Calculated lattice parameter c, Debye temperature and elastic constant C13 of crystals of space group R3m

We calculate the lattice parameter c, Debye temperature and elastic constant C13 of 9 crystals of space group R3m with PBE+D3(BJ) in SIESTA, and the table below gives the results.

| crystal | c (Å) | elastic Debye temperature (K) | C13 (GPa) |
|---|---|---|---|
| Mg2PCl | 19.005 | 271.87 | 19.53 |
| MgGeN2 | 16.272 | 543.79 | 51.16 |
| InBAsP | 19.132 | 374.86 | 43.47 |
| Al2AsP | 19.353 | 446.88 | 40.18 |
| MgSnN2 | 16.940 | 443.90 | 54.52 |
| RbLuAsI | 25.183 | 181.23 | 17.54 |
| MgSiN2 | 15.908 | 736.60 | 55.90 |
| InBSbP | 19.719 | 349.12 | 35.24 |
| Mg2AsCl | 18.576 | 208.06 | 16.94 |

RbLuAsI gives the lowest Debye temperature we find in this table, 181.23 K, while MgSiN2 gives the highest Debye temperature, 736.60 K. We see elastic constant C13 and Debye temperature move together in most rows: a crystal with a higher elastic constant C13 usually has a higher Debye temperature. The tendency does not hold for InBAsP and Al2AsP. Although InBAsP has the higher elastic constant C13 of the two, 43.47 GPa against 40.18 GPa, its Debye temperature of 374.86 K is lower than the 446.88 K of Al2AsP.